# Point defects in crystals that contain phosphorus: calculated change in volume per atom, substitution energy and distance to the site's neighbours

All values of change in volume per atom, substitution energy and distance to the site's neighbours in the table refer to 16 point defects in crystals that contain phosphorus and were computed with MACE at the MACE-MPA-0 level.

| crystal | crystal structure | defect | change in volume (%) | substitution energy (eV) | mean distance to neighbours (Å) |
|---|---|---|---|---|---|
| Al4AsP3 | P-4m2 | C-doped, +1.5% biaxial strain in the (001) plane, cell of 32 atoms | -2.200 | 2.043 | 2.02 |
| Ca3Hg3As2P | P3 | Si-doped, cell of 27 atoms | -1.345 | 0.791 | 3.04 |
| GaIn2P3 | P3m1 | Cd-doped, cell of 24 atoms | -0.358 | 0.334 | 2.57 |
| Al3In3AsP5 | P3m1 | Sn-doped, cell of 48 atoms | -0.148 | 0.455 | 2.59 |
| TaNbP2 | Imm2 | Ti-doped, cell of 36 atoms | -0.113 | -0.536 | 2.49 |
| Al2InP3 | P3m1 | Zn-doped, cell of 24 atoms | 0.053 | 0.580 | 2.42 |
| Nb4PC2S | P-6m2 | B-doped, +2.4% biaxial strain in the (0001) plane, cell of 32 atoms | 0.061 | -0.502 | 2.28 |
| Ga6PN5 | P3m1 | C-doped, cell of 36 atoms | 0.182 | 2.240 | 1.97 |
| Li3P | P6_3/mmc | Si-doped, +2% biaxial strain in the (0001) plane, cell of 72 atoms | 0.280 | 2.270 | 2.70 |
| Al4As3P | Amm2 | Sn-doped, cell of 64 atoms | 0.357 | 1.137 | 2.60 |
| ZnSnP2 | I-42d | As-doped, cell of 32 atoms | 0.443 | 1.762 | 2.46 |
| Ga3In4AsP6 | Cm | Se-doped, cell of 28 atoms | 0.977 | -0.239 | 2.70 |
| Al2Ga3P5 | R3m | Ge-doped, cell of 30 atoms | 1.102 | 1.479 | 2.43 |
| Al2GaP3 | Cm | Sn-doped, cell of 24 atoms | 1.583 | 1.408 | 2.53 |
| AlGaAsP | R3m | In-doped, cell of 28 atoms | 1.792 | 0.875 | 2.59 |
| LiFeP | P4/nmm | Mo-doped, cell of 24 atoms | 3.283 | 0.902 | 2.35 |

The distance to the site's neighbours is largest for Si-doped Ca3Hg3As2P (3.04 Å) and smallest for C-doped Ga6PN5 (1.97 Å). Comparing the substitution energy with the distance to the site's neighbours, we find no clear trend in this table. All defects are neutral, and their energies refer to atoms exchanged with the pure elements.